Crystals of space group C2: formation energy and bulk modulus from calculation

The table below lists the formation energy and bulk modulus of 14 crystals of space group C2, all calculated with SevenNet-0 in SevenNet.

<table>
<tr><th>crystal</th><th>formation energy (eV/atom)</th><th>bulk modulus (GPa)</th></tr>
<tr><td>CoNiCuRh</td><td>0.0966</td><td>203.8</td></tr>
<tr><td>Y2Sc2AlInN6</td><td>−1.3185</td><td>175.8</td></tr>
<tr><td>HfSi3Ge2N8</td><td>−0.7334</td><td>160.2</td></tr>
<tr><td>Y4TaNb2SbO16</td><td>−2.9850</td><td>138.0</td></tr>
<tr><td>Hf2Si3Ge</td><td>−0.5221</td><td>130.9</td></tr>
<tr><td>MgZn3Cd2O6</td><td>−1.4993</td><td>114.5</td></tr>
<tr><td>LiTaNbAgO6</td><td>−2.2216</td><td>73.7</td></tr>
<tr><td>FePdSn2Pb2</td><td>−0.0383</td><td>69.1</td></tr>
<tr><td>TaNbAg2O6</td><td>−1.9217</td><td>56.9</td></tr>
<tr><td>Al2GaAg3Se6</td><td>−0.5529</td><td>47.9</td></tr>
<tr><td>In2Ag2SeS3</td><td>−0.4349</td><td>47.0</td></tr>
<tr><td>Ga2CuAgTe2Se2</td><td>−0.3731</td><td>45.3</td></tr>
<tr><td>Al3GaCd2S8</td><td>−0.9142</td><td>35.7</td></tr>
<tr><td>AlGa3Cd2S8</td><td>−0.7648</td><td>34.8</td></tr>
</table>

There is no obvious trend linking formation energy to bulk modulus among these crystals. Those that contain niobium, 3 in all, reach a mean formation energy of −2.3761 eV/atom, while the remaining crystals average −0.6414 eV/atom. Y4TaNb2SbO16 has the lowest formation energy in the set, −2.9850 eV/atom, while that of CoNiCuRh is the highest, at 0.0966 eV/atom.